Each row gives one of 15 point defects in crystals that contain silicon, with the change in volume per atom and distance to the site's neighbours calculated with MACE-MPA-0 in MACE.

| crystal | crystal structure | defect | change in volume (%) | mean distance to neighbours (Å) |
|---|---|---|---|---|
| TiSiC2 | R3m | Hf-doped, −1% biaxial strain in the (0001) plane, cell of 64 atoms | 0.392 | 2.15 |
| Si3GeSn2 | P3m1 | 25% P | -5.457 | 2.40 |
| Ca2SiO4 | I4/mmm | H-doped, cell of 35 atoms | 0.946 | 1.83 |
| Si4Ge5Sn | Cm | Al-doped, cell of 30 atoms | 0.819 | 2.48 |
| NiPdSiGe | Pmm2 | 25% Cu | 0.888 | 2.67 |
| Fe5SiB2 | I4/mcm | 10% Mn | -0.335 | 2.18 |
| Si7Ge3Sn2 | P3m1 | Ga-doped, cell of 36 atoms | 0.452 | 2.49 |
| V3Si | P4_2/mmc | 4.17% Ta, +1.5% biaxial strain in the (001) plane | 1.314 | 2.78 |
| In2Si2O7 | C2/m | Fe-doped, cell of 44 atoms | 2.021 | 1.86 |
| HfSiO4 | I4_1/amd | 12.5% Nb | -0.117 | 2.16 |
| SiC | wurtzite | 5.56% Sb, −0.75% biaxial strain in the (0001) plane | 1.425 | 2.06 |
| HfTi3Si3Ge | Pm | Zr-doped, cell of 32 atoms | 1.112 | 2.75 |
| CoSi | CsCl type | Ga-doped, cell of 32 atoms | 0.838 | 2.46 |
| CoSi2 | I4/mmm | Zn-doped, +1% biaxial strain in the (001) plane, cell of 24 atoms | 0.647 | 2.40 |
| FeSi | P2_13 | 6.25% Co | -0.203 | 2.52 |

The largest change in volume per atom is found for Fe-doped In2Si2O7 and the smallest for Si3GeSn2 with 25% P, with 2.021 % and -5.457 %. No clear link between the distance to the site's neighbours and the change in volume per atom appears in these data. Averaged over the 3 crystals that contain tin, the change in volume per atom is -1.395 %, against 0.744 % for the rest.